# Table of mean nearest-neighbour distance and surface energy for films that contain tin

The table below lists the mean nearest-neighbour distance and surface energy of 13 films that contain tin, as calculated with SevenNet-0 in SevenNet.

| crystal | crystal structure | film | mean nearest-neighbour distance (Å) | surface energy (J/m²) |
|---|---|---|---|---|
| LaSn2(100) | Cmmm | 4.5 Å | 3.14 | 0.72 |
| SiSn(100) | I-4m2 | 10.7 Å | 2.82 | 0.25 |
| SnP(001) | rock salt | 22.4 Å | 2.73 | 0.28 |
| SnPb2SeS2(11-20) | P3m1 | 4.3 Å | 2.70 | 0.12 |
| CuAuSn2(10-10) | P-3m1 | 11.2 Å | 2.69 | 0.39 |
| Cu2AgAuSn2(100) | I4mm | 8.4 Å | 2.68 | 0.63 |
| GeSn(100) | Fmmm | 5.5 Å | 2.67 | 0.27 |
| ScCoSn(110) | Fmmm | 6.8 Å | 2.58 | 1.04 |
| Zn2GeSnAs4(100) | I-4 | 11.5 Å | 2.49 | 0.53 |
| Sn3PbO8(100) | Cmmm | 10.2 Å | 2.07 | 0.90 |
| Sn3N4(0001) | P6_3/m | 5.2 Å | 2.04 | 1.43 |
| HfSnO4(110) | C2/m | 11.3 Å | 2.03 | 0.83 |
| Ge2SnO6(001) | C2/c | 5.3 Å | 1.80 | 1.09 |

In general, a higher surface energy goes together with a smaller mean nearest-neighbour distance. Compare LaSn2(100) with GeSn(100). The surface energy is higher for LaSn2(100) (0.72 J/m², against 0.27 J/m²), while the mean nearest-neighbour distance of LaSn2(100) is larger (3.14 Å, against 2.67 Å). Of the crystals listed, LaSn2(100) has the largest mean nearest-neighbour distance, 3.14 Å, and Ge2SnO6(001) the smallest, 1.80 Å.